# Degrees of spin polarisation near the Fermi level of crystals that contain ruthenium

This page collects calculated degrees of spin polarisation near the Fermi level for 10 crystals that contain ruthenium. The calculations were carried out in VASP 6.6.1 at the LAK level. The crystal structures had been relaxed with PBE before these calculations. The mean atomic mass column is obtained from the formula alone, not from the calculations.

| crystal | structure | mean atomic mass (u) | degree of spin polarisation (%) |
|---|---|---|---|
| BaSrRu2O6 | Imm2 | 52 | 81.96 |
| AlCoRu | I4mm | 62 | 46.22 |
| GaNi2Ru | Heusler | 72 | 43.85 |
| NiRu | P3m1 | 80 | 31.04 |
| Sr2RuO4 | I4/mmm | 49 | 98.62 |
| Sr2TiRuO6 | I4/m | 42 | 100.00 |
| Sr2HfRuO6 | C2/m | 55 | 100.00 |
| FeRu | R-3m | 78 | 0.06 |
| GaRu3 | P6_3/mmc | 93 | 23.68 |
| Sc2RuBiO6 | R3 | 50 | 100.00 |

Degree of spin polarisation near the Fermi level and mean atomic mass tend to run in opposite directions: where the degree of spin polarisation near the Fermi level is higher, the mean atomic mass is mostly lower. An exception is found for Sr2HfRuO6 and Sr2RuO4: the degree of spin polarisation near the Fermi level of Sr2HfRuO6 is higher (100.00 % against 98.62 %), yet its mean atomic mass is higher (55 u against 49 u).